Listed are 15 crystals that contain fluorine with their effective electron mass and density, as calculated with rev-vdW-DF2 in Quantum ESPRESSO.

| crystal | structure | electron mass (mₑ) | density (g/cm³) |
|---|---|---|---|
| HgF | I4/mmm | 0.42 | 9.7 |
| TlF | P4/nmm | 0.36 | 8.6 |
| CuBiNF | P3m1 | 0.74 | 7.5 |
| BaPbF4 | P4/nmm | 0.61 | 6.6 |
| SrPbF4 | P4/nmm | 0.65 | 6.2 |
| CaPbF4 | P4/nmm | 0.66 | 5.7 |
| BePbF4 | Pnma | 0.80 | 5.5 |
| Sn2AsF | Pmn2_1 | 0.19 | 5.4 |
| BaGeF4 | P4/nmm | 0.69 | 4.9 |
| IF3 | Cmc2_1 | 2.88 | 4.3 |
| GeF2 | P2_12_12_1 | 1.22 | 3.9 |
| GeF2 | Pnma | 1.00 | 3.8 |
| SnH4N2F2 | C2/m | 0.41 | 3.7 |
| SrBeF4 | Pmmn | 0.57 | 3.4 |
| Na4SrTe2F2 | P4/mmm | 0.38 | 2.7 |

- No clear link between the density and the effective electron mass appears here.
- Replacing one element by the next in its group raises the density each time: CaPbF4 5.7 g/cm³, SrPbF4 6.2 g/cm³, BaPbF4 6.6 g/cm³.
- Of the crystals listed, HgF has the highest density (9.7 g/cm³) and Na4SrTe2F2 the lowest density (2.7 g/cm³).